Table of transverse speed of sound, shear modulus, bulk modulus and maximum zone-centre phonon frequency without LO shift for crystals of space group Pmmm

For 14 crystals of space group Pmmm, transverse speed of sound, shear modulus, bulk modulus and maximum zone-centre phonon frequency without LO shift were calculated with EAM using LAMMPS 22 Jul 2025 and are tabulated below.

```
crystal   transverse speed of sound (km/s)  shear modulus (GPa)  bulk modulus (GPa)  max. phonon at Γ, no LO shift (cm⁻¹)
Al5Cu                                3.116                33.53                  90                                   291
Ag3Pt                                1.771                42.32                 135                                   190
Fe2CoNi                              2.349                46.20                 140                                   297
Fe2CoAu                              1.858                41.16                 147                                   244
Fe2CoPd                              2.169                43.42                 155                                   269
Fe3CoNi8                             2.797                67.78                 159                                   311
Fe2CoPt                              1.780                40.34                 170                                   281
Fe2Ni5Pt                             2.394                63.23                 175                                   304
CoNiCuPt                             2.096                58.59                 189                                   282
Fe7Ni                                3.076                77.07                 192                                   373
FePd3                                2.234                55.49                 195                                   231
FeCoPdPt                             2.118                59.82                 209                                   254
FeNiPt2                              1.829                55.10                 212                                   240
FeCoPt2                              1.942                61.52                 224                                   240
```

On the whole, the maximum zone-centre phonon frequency without LO shift is higher where the transverse speed of sound is higher. FePd3 is an exception: its transverse speed of sound is higher than that of Fe2CoPt (2.234 km/s against 1.780 km/s), yet its maximum zone-centre phonon frequency without LO shift is lower (231 cm⁻¹ against 281 cm⁻¹). Mean maximum zone-centre phonon frequency without LO shift: 301 cm⁻¹ for the 6 crystals that contain nickel, 250 cm⁻¹ for the rest. The transverse speed of sound hardly separates Ag3Pt (1.771 km/s) from Fe2CoPt (1.780 km/s), while the maximum zone-centre phonon frequency without LO shift does, at 190 cm⁻¹ and 281 cm⁻¹. The maximum zone-centre phonon frequency without LO shift ranges from 190 cm⁻¹ for Ag3Pt to 373 cm⁻¹ for Fe7Ni.